**Values of minimum direct gap and mean nearest-neighbour distance obtained for films that contain silicon**

For 8 films that contain silicon, the minimum direct gap and mean nearest-neighbour distance were calculated with PBEsol using GPAW, and the results are given in the following table.

```
crystal        crystal structure                              film  minimum direct gap (eV)  mean nearest-neighbour distance (Å)
SiTe2(110)                 I-42d                            11.1 Å                      1.0                                2.463
Si3GeF(010)                    –  13 Å, H-capped, F at the surface                      0.5                                2.089
Si2Ge3C(010)                  Cm                             7.2 Å                      0.4                                2.049
ZrSiC2(11-20)                R3m                             8.2 Å                      0.8                                1.936
HfSiC2(11-20)                R3m                             9.9 Å                      0.9                                1.930
ZnSiO3(11-20)                R3m                             9.4 Å                      2.9                                1.753
ZrSiN2F2(010)               Fdd2                             4.9 Å                      2.7                                1.745
SiO2(101)                 rutile                            11.3 Å                      3.8                                1.715
```

The table showed a tendency for the minimum direct gap to be smaller in crystals where the mean nearest-neighbour distance was larger. Compared with Si2Ge3C(010), SiTe2(110) had a larger mean nearest-neighbour distance, 2.463 Å against 2.049 Å, and yet a larger minimum direct gap, 1.0 eV against 0.4 eV, contrary to the tendency. The minimum direct gap ranged from 0.4 eV for Si2Ge3C(010) to 3.8 eV for SiO2(101). For the 3 crystals in the table that contain carbon, the minimum direct gap averaged 0.7 eV. The remaining crystals averaged 2.2 eV.